### Calculated mean nearest-neighbour distance and density of crystals that contain tantalum

Calculations with PET-OMAD-S+D3(BJ) in UPET 0.3.1 have given us the mean nearest-neighbour distance and density of 10 crystals that contain tantalum, which are set out in the table below. Unlike the other columns, the mean atomic mass was not calculated but taken from the formula of each crystal.

```
crystal    structure  mean nearest-neighbour distance (Å)  mean atomic mass (u)  density (g/cm³)
TaVO5         P2_1/m                                1.798                  44.6            5.846
TaNb2VO10         Cm                                1.849                  41.3            5.330
TaSbO5          I4mm                                1.896                  54.7            4.964
Ta2O5         I4/mmm                                1.903                  63.1            5.612
TaNO            C2/m                                1.941                  70.3            8.823
Ta3N5           Imm2                                2.001                  76.6           11.472
NaTaO3          Pnma                                2.051                  50.4            7.270
Ba2ScTaO6      Fm-3m                                2.175                  59.7            7.330
Ba2YTaO6       Fm-3m                                2.199                  64.1            7.265
TaP           I4_1md                                2.485                 106.0           11.747
```

In most cases, the crystals whose mean atomic mass is higher are also those whose density is higher. Against this trend, Ta2O5 combines a higher mean atomic mass than NaTaO3 (63.1 u versus 50.4 u) with a density that is lower (5.612 g/cm³ versus 7.270 g/cm³). In spite of its heavier atoms, Ta2O5 is less dense than NaTaO3, and this is explained by the larger volume per atom of Ta2O5: 18.679 Å³, while that of NaTaO3 is 11.508 Å³. Because density equals mean atomic mass over volume per atom, this is sufficient to reverse the order set by the masses.